# Band gaps of crystals that contain indium, a worked exercise

The band gaps of 14 crystals that contain indium appear in the table that follows. They come from calculations with PBE, carried out in GPAW. All geometries were taken from earlier relaxations with PBEsol. The mean atomic mass is not a result of the calculations. It follows directly from the chemical formula.

```
crystal             band gap (eV)  mean atomic mass (u)
ZnInNiBi (P3m1)              0.00                   112
GaIn2Sb3 (Imm2)              0.00                   111
InNi (R-3m)                  0.00                    87
BaIn2CoAg (I4mm)             0.00                   107
Ga2InSb2As (I-4m2)           0.00                    95
Sc2GaInS6 (P-6m2)            0.26                    47
AlIn2As3 (Cc)                0.42                    80
InFe3O6 (R3)                 0.43                    38
Ga2InAs2P (I-4m2)            0.47                    73
InCuBr4 (R-3m)               0.57                    83
YIn2BN4 (I4/mmm)             0.59                    48
InP (wurtzite)               0.75                    73
In2O3 (C2/m)                 0.97                    56
InAlN2 (R-3m)                1.99                    42
```

The mean atomic mass and the band gap broadly move in opposite directions: the crystals with a higher mean atomic mass are, for the most part, those with a smaller band gap. Compare InCuBr4 with Sc2GaInS6. The mean atomic mass of InCuBr4 is higher (83 u against 47 u), while its band gap is larger (0.57 eV against 0.26 eV).